## Formation energy, mean nearest-neighbour distance and density calculated for crystals that contain tellurium

For 17 crystals that contain tellurium, the formation energy, mean nearest-neighbour distance and density were calculated with SevenNet-l3i5, using SevenNet. The results are given in the table below.

```
crystal          structure  formation energy (eV/atom)  mean nearest-neighbour distance (Å)  density (g/cm³)
MnCoTe2               Pmma                      −0.025                                2.583            8.773
Nb4AlTe8             F-43m                      −0.469                                2.718            6.574
ZrMoTe8               P422                      −0.338                                2.907            6.473
Cu2HgSiTe4          Pmn2_1                      −0.117                                2.609            6.237
Te3Se5               Pm-3m                       0.108                                2.970            6.159
TeO3                  R-3c                      −0.798                                1.951            6.002
CdPbTe2               P3m1                      −0.350                                2.945            5.688
ZnIn2Te4               I-4                      −0.395                                2.743            5.451
Sn5TeS4               I4/m                      −0.364                                2.883            5.359
Ga2CuAgTe2S2            C2                      −0.369                                2.451            5.237
Zn3CdTe2SeS           Amm2                      −0.563                                2.526            5.153
MgZn2Cd3Te6           P31m                      −0.527                                2.762            5.141
Zn5Te2Se2S             R3m                      −0.599                                2.493            5.061
Al2TeC                 R3m                      −0.063                                2.129            4.337
Mg4Te3Se              P3m1                      −0.959                                2.730            3.571
Li3NbTe3S              R3m                      −0.801                                2.470            3.357
Na2Te         antifluorite                      −0.952                                3.183            2.901
```

The largest mean nearest-neighbour distance in the table belongs to Na2Te (3.183 Å), and the smallest belongs to TeO3 (1.951 Å). No consistent pattern links the formation energy to the mean nearest-neighbour distance here. TeO3 and Li3NbTe3S have nearly the same formation energy (−0.798 eV/atom and −0.801 eV/atom), yet their values of mean nearest-neighbour distance differ clearly: 1.951 Å and 2.470 Å.